Below, 7 point defects in crystals that contain gallium are compared by their maximum atomic spin moment and maximum gap near the Fermi level, each calculated with PBEsol as implemented in GPAW. The geometries were taken from an earlier relaxation carried out with PBE.

```
crystal     crystal structure                                      defect  max. spin moment of an atom (μB)  max. gap near the Fermi level (eV)
Ga4In2As5P                 Pm                  Ti-doped, cell of 24 atoms                              0.59                                0.29
AlGaAg2O4               P-3m1                  Zn-doped, cell of 32 atoms                              0.06                                0.77
AlGa5P6                  P3m1  Ga vacancy (site 1 of 5), cell of 47 atoms                              0.18                                0.87
ZnGa2S4                   I-4                  Pb-doped, cell of 35 atoms                              0.12                                1.03
GaN                  wurtzite                Ga vacancy, cell of 35 atoms                              0.24                                1.17
Al2GaP3                    Cm  Ga vacancy (site 2 of 2), cell of 23 atoms                              0.19                                1.38
ScAlGa2O6                  R3                  Zn-doped, cell of 40 atoms                              0.10                                3.35
```

At one end of the range sits Ti-doped Ga4In2As5P, with a maximum atomic spin moment of 0.59 μB. At the other end is Zn-doped AlGaAg2O4, with 0.06 μB. No obvious connection between the maximum atomic spin moment and the maximum gap near the Fermi level emerges from these values.